## Table: formation energy and volume per atom for crystals of space group Imm2

In this table you will find 11 crystals of space group Imm2. I computed their formation energy and volume per atom with PET-MAD-S 1.6, running UPET.

```json
[
  {"crystal": "TiAg3", "formation energy (eV/atom)": 0.15, "volume per atom (Å³)": 17.014},
  {"crystal": "Ga2S3", "formation energy (eV/atom)": -0.84, "volume per atom (Å³)": 21.884},
  {"crystal": "GaIn2As3", "formation energy (eV/atom)": -0.39, "volume per atom (Å³)": 26.473},
  {"crystal": "AlW2Mo", "formation energy (eV/atom)": -0.02, "volume per atom (Å³)": 15.570},
  {"crystal": "Si4GePb", "formation energy (eV/atom)": 0.21, "volume per atom (Å³)": 23.653},
  {"crystal": "GaB2P3", "formation energy (eV/atom)": -0.36, "volume per atom (Å³)": 14.073},
  {"crystal": "Cd2HgSeS2", "formation energy (eV/atom)": -0.62, "volume per atom (Å³)": 26.746},
  {"crystal": "Al4GaP4N", "formation energy (eV/atom)": -0.68, "volume per atom (Å³)": 18.245},
  {"crystal": "Sc2Ga3Sb5", "formation energy (eV/atom)": -0.31, "volume per atom (Å³)": 31.756},
  {"crystal": "Zn2Hg3Te4Se", "formation energy (eV/atom)": -0.37, "volume per atom (Å³)": 31.423},
  {"crystal": "SnPb4Te2SeS2", "formation energy (eV/atom)": -0.53, "volume per atom (Å³)": 30.311}
]
```

Knowing the volume per atom of a crystal in this table tells us little about its formation energy. If I average the volume per atom over the 3 crystals that contain selenium, I get 29.493 Å³. For the rest the mean is 21.084 Å³.